**Calculated maximum zone-centre phonon frequency without LO shift, band gap and density of states near the Fermi level for crystals that contain phosphorus**

Calculations with PBEsol in GPAW supplied the maximum zone-centre phonon frequency without LO shift, band gap and density of states near the Fermi level shown for the 7 crystals that contain phosphorus in this table.

```json
[
  {"crystal": "CdSnP2", "structure": "R3m", "max. phonon at Γ, no LO shift (cm⁻¹)": 327.1, "band gap (eV)": 0.0, "DOS within 0.2 eV of the Fermi level (states/eV per atom)": 0.1},
  {"crystal": "AlBiAsP", "structure": "P3m1", "max. phonon at Γ, no LO shift (cm⁻¹)": 443.9, "band gap (eV)": 0.0, "DOS within 0.2 eV of the Fermi level (states/eV per atom)": 0.2},
  {"crystal": "SrCd2SbP", "structure": "P3m1", "max. phonon at Γ, no LO shift (cm⁻¹)": 214.1, "band gap (eV)": 0.0, "DOS within 0.2 eV of the Fermi level (states/eV per atom)": 0.0},
  {"crystal": "Pt2P", "structure": "antifluorite", "max. phonon at Γ, no LO shift (cm⁻¹)": 248.2, "band gap (eV)": 0.0, "DOS within 0.2 eV of the Fermi level (states/eV per atom)": 0.9},
  {"crystal": "Co2PBr", "structure": "P-6m2", "max. phonon at Γ, no LO shift (cm⁻¹)": 427.1, "band gap (eV)": 0.0, "DOS within 0.2 eV of the Fermi level (states/eV per atom)": 0.5},
  {"crystal": "B4BiP3", "structure": "Amm2", "max. phonon at Γ, no LO shift (cm⁻¹)": 800.9, "band gap (eV)": 0.0, "DOS within 0.2 eV of the Fermi level (states/eV per atom)": 0.0},
  {"crystal": "Ta2AsP", "structure": "Imm2", "max. phonon at Γ, no LO shift (cm⁻¹)": 386.6, "band gap (eV)": 0.0, "DOS within 0.2 eV of the Fermi level (states/eV per atom)": 0.1}
]
```

Whatever the maximum zone-centre phonon frequency without LO shift, the density of states near the Fermi level varies without any evident dependence on it in this set. No crystal here exceeds B4BiP3 in maximum zone-centre phonon frequency without LO shift, and none falls below SrCd2SbP, whose value of 214.1 cm⁻¹ compares with 800.9 cm⁻¹ for B4BiP3.